**Point defects in crystals that contain iron: maximum atomic spin moment and density of states near the Fermi level**

Here are maximum atomic spin moment and density of states near the Fermi level of 6 point defects in crystals that contain iron. Every number comes from an r2SCAN calculation in GPAW. Structures were not relaxed at this level but taken from a PBE relaxation.

```
crystal  crystal structure                               defect  max. spin moment of an atom (μB)  DOS within 0.4 eV of the Fermi level (states/eV per atom)
Zr2FeB2             P4/mbm                                25% C                              1.85                                                       0.51
HfFe2          cubic Laves                               25% Zr                              2.40                                                       0.49
LuFe2          cubic Laves                               25% Cu                              2.49                                                       0.86
Fe7Co                Im-3m  Fe-on-Co antisite, cell of 32 atoms                              2.81                                                       0.61
FeSe             NiAs type                               25% As                              3.01                                                       1.00
SrFeO2              P4/mmm                                25% P                              3.13                                                       0.25
```

I see no consistent connection between density of states near the Fermi level and maximum atomic spin moment in these data. The maximum atomic spin moment of SrFeO2 with 25% P is the largest in the set (3.13 μB), and that of Zr2FeB2 with 25% C is the smallest (1.85 μB).